Values of volumes per atom calculated for crystals that contain barium

The table lists the volumes per atom of 7 crystals that contain barium, calculated with PBEsol in SIESTA. The mean atomic mass requires no calculation, since the formula alone fixes it.

```
crystal,structure,mean atomic mass (u),volume per atom (Å³)
BaNi2P2,I4/mmm,63,17.793
Ba2TiTe4,I4/mmm,119,35.060
Ba2Si3Ge,Imm2,72,25.558
BaAuAs,P6_3/mmc,136,26.869
Ba2LaSbO6,R-3,63,16.163
BaRu2As2,I4/mmm,98,20.919
BaPd2SbP,P4mm,101,22.471
```

Among these crystals, the volume per atom is largest for Ba2TiTe4 (35.060 Å³) and smallest for Ba2LaSbO6 (16.163 Å³). Crystals with a higher mean atomic mass tend to have a larger volume per atom as well. One departure from this trend concerns BaAuAs and Ba2TiTe4. Although the mean atomic mass of BaAuAs is higher (136 u versus 119 u), its volume per atom is smaller (26.869 Å³ versus 35.060 Å³).